Calculated mean nearest-neighbour distance and density: crystals of space group R-3 that contain oxygen

In UPET, we ran PET-OMat-S+D3(BJ) calculations on 9 crystals of space group R-3 that contain oxygen. The table holds the resulting mean nearest-neighbour distance and density. The column with the mean atomic mass was not calculated in the simulations but taken from the formula of each crystal.

| crystal | mean atomic mass (u) | mean nearest-neighbour distance (Å) | density (g/cm³) |
|---|---|---|---|
| ZnSnO3 | 46 | 2.046 | 6.60 |
| ZnGeO3 | 37 | 1.913 | 6.10 |
| MgSnO3 | 38 | 2.051 | 5.53 |
| AlGaO3 | 29 | 1.887 | 5.20 |
| MgGeO3 | 29 | 1.908 | 4.87 |
| Al6TeO12 | 25 | 1.879 | 4.58 |
| Al6MoO12 | 24 | 1.871 | 4.31 |
| MgTiO3 | 24 | 1.906 | 3.88 |
| Na2SnH6O6 | 18 | 1.239 | 3.11 |

Of all crystals in the table, MgSnO3 has the largest mean nearest-neighbour distance (2.051 Å), and Na2SnH6O6 has the smallest mean nearest-neighbour distance (1.239 Å). The mean atomic mass and the mean nearest-neighbour distance tend to move together in this table, although not every pair of crystals follows the pattern. Not every pair fits. Take Al6TeO12 (mean atomic mass 25 u, mean nearest-neighbour distance 1.879 Å) and MgTiO3 (mean atomic mass 24 u, mean nearest-neighbour distance 1.906 Å): Al6TeO12 has the higher mean atomic mass, yet its mean nearest-neighbour distance is smaller.